**Computed c-axis thermal expansion coefficient at 300 K and heat capacity at 300 K, crystals of space group I4/mmm**

For 17 crystals of space group I4/mmm, c-axis thermal expansion coefficient at 300 K and heat capacity at 300 K were calculated with PET-OMAD-S, using UPET 0.3.1. The results are collected below. Mean atomic masses are taken from the formulas, not from the calculations.

```
crystal	mean atomic mass (u)	c-axis thermal expansion coefficient at 300 K (×10⁻⁶/K)	isobaric heat capacity at 300 K (J/(K·mol of atoms))
TiMo2	80	9.10	23.2
YAu2	161	12.41	25.1
WSi2	80	6.88	21.7
WMo2	125	5.46	23.6
SrCu2Se2	75	38.56	25.9
VSi2	36	9.76	21.4
Sc2InN3	41	10.28	20.1
TaGa3	98	17.74	24.8
BePd2	74	13.72	22.6
BaO2	56	9.03	23.1
LuAg2	130	20.78	25.1
NbW2	154	4.52	23.8
ScAg2	87	16.20	24.4
LuAu2	190	14.49	25.4
Au2Sn	171	0.65	26.2
Rb2HgO2	81	12.55	23.5
TaSi2	79	10.39	22.6
```

In general, the heat capacity at 300 K increases with the mean atomic mass, though not in every case. The trend does not always hold. WMo2 has a higher mean atomic mass than SrCu2Se2 (125 u against 75 u), yet its heat capacity at 300 K is lower: 23.6 J/(K·mol of atoms) compared with 25.9 J/(K·mol of atoms). The heat capacity at 300 K ranges from 20.1 J/(K·mol of atoms) for Sc2InN3 to 26.2 J/(K·mol of atoms) for Au2Sn. Crystals that contain gold, 3 in number, average 25.6 J/(K·mol of atoms) in heat capacity at 300 K, compared with 23.3 J/(K·mol of atoms) for the rest.